### Mean nearest-neighbour distances of crystals that contain potassium from calculation

For 8 crystals that contain potassium, the mean nearest-neighbour distances given below were calculated with PET-MAD-S 1.6 using UPET. Only the mean atomic mass is taken from the formula. The other values are calculated.

```
crystal,mean nearest-neighbour distance (Å),mean atomic mass (u)
KMgH3 (cubic perovskite),2.156,13.3
KNaF2 (P4/mmm),2.528,25.0
K3Na2Cl5 (Immm),2.913,34.1
K2TaNbO6 (Fm-3m),2.164,44.8
K3TeH (Pm-3m),2.875,49.2
CsKCl2 (P4/mmm),3.358,60.7
Cs3KCl4 (Pm-3m),3.433,72.5
Rb2KBi (F-43m),3.816,104.8
```

Of all entries, Rb2KBi has the largest mean nearest-neighbour distance (3.816 Å) and KMgH3 has the smallest (2.156 Å). Crystals with a larger mean nearest-neighbour distance mostly have a higher mean atomic mass as well. The tendency does not hold for KNaF2 and K2TaNbO6. Although KNaF2 has the larger mean nearest-neighbour distance, 2.528 Å compared with 2.164 Å, its mean atomic mass of 25.0 u is lower than the 44.8 u of K2TaNbO6.